Crystals that contain platinum, computed density, Drude plasma energy, c-axis product of resistivity and mean free path and basal-plane phonon-limited resistivity at 300 K

The table lists density, Drude plasma energy, c-axis product of resistivity and mean free path and basal-plane phonon-limited resistivity at 300 K for 8 crystals that contain platinum, calculated with r2SCAN in the unnamed plane-wave code.

<table>
<tr><th>crystal</th><th>density (g/cm³)</th><th>Drude plasma energy (eV)</th><th>c-axis product of resistivity and mean free path (×10⁻¹⁶ Ω m²)</th><th>basal-plane phonon-limited resistivity at 300 K (μΩ cm)</th></tr>
<tr><td>Au3Pt (I4/mmm)</td><td>19.290</td><td>6.90</td><td>9.85</td><td>2.9</td></tr>
<tr><td>CdPt (P4/mmm)</td><td>15.006</td><td>7.25</td><td>9.39</td><td>4.5</td></tr>
<tr><td>Al2PtRu (P4/mmm)</td><td>10.684</td><td>4.97</td><td>17.98</td><td>2.7</td></tr>
<tr><td>Pt3W (I4/mmm)</td><td>21.018</td><td>5.17</td><td>15.58</td><td>15.2</td></tr>
<tr><td>SrGa2Pt3 (P6/mmm)</td><td>12.242</td><td>5.76</td><td>7.27</td><td>34.2</td></tr>
<tr><td>CaPt5 (P6/mmm)</td><td>15.504</td><td>5.07</td><td>8.59</td><td>20.4</td></tr>
<tr><td>PtRu (WC type)</td><td>17.047</td><td>6.75</td><td>5.22</td><td>23.7</td></tr>
<tr><td>AgPt3 (I4/mmm)</td><td>18.398</td><td>5.21</td><td>9.14</td><td>20.2</td></tr>
</table>

Pt3W has the highest density, 21.018 g/cm³. Al2PtRu has the lowest, 10.684 g/cm³. Density and Drude plasma energy show no clear relation in this table.